### The band gaps of crystals that contain oxygen

For this report, the band gaps of 8 crystals that contain oxygen were calculated with rSCAN using GPAW, and the results are collected in the following table. The geometries were not relaxed as part of these calculations, but had been relaxed beforehand with PBEsol. Unlike the other columns, the mean atomic mass was not calculated but taken from the formula of each crystal.

| crystal | structure | mean atomic mass (u) | band gap (eV) |
|---|---|---|---|
| ZrNbSi2O8 | I-4m2 | 30.7 | 0.00 |
| Al2SiO5 | Pnma | 20.3 | 5.94 |
| Ga3InO6 | R3 | 42.0 | 2.78 |
| WGe3Pb3O12 | R3 | 64.0 | 3.90 |
| WPbO4 | I4_1/a | 75.8 | 3.36 |
| ZrSiO4 | Cmmm | 30.6 | 1.99 |
| KLiBi2O6 | R3 | 56.0 | 0.48 |
| YTaO4 | P-4m2 | 55.6 | 2.82 |

At 5.94 eV, the band gap of Al2SiO5 is the largest in the table, whereas ZrNbSi2O8 has the smallest band gap, with 0.00 eV. For these crystals, the band gap and the mean atomic mass vary without any clear connection to each other.

This type of calculation does not reveal whether each of these crystals can be made, and some of them have only been proposed on paper.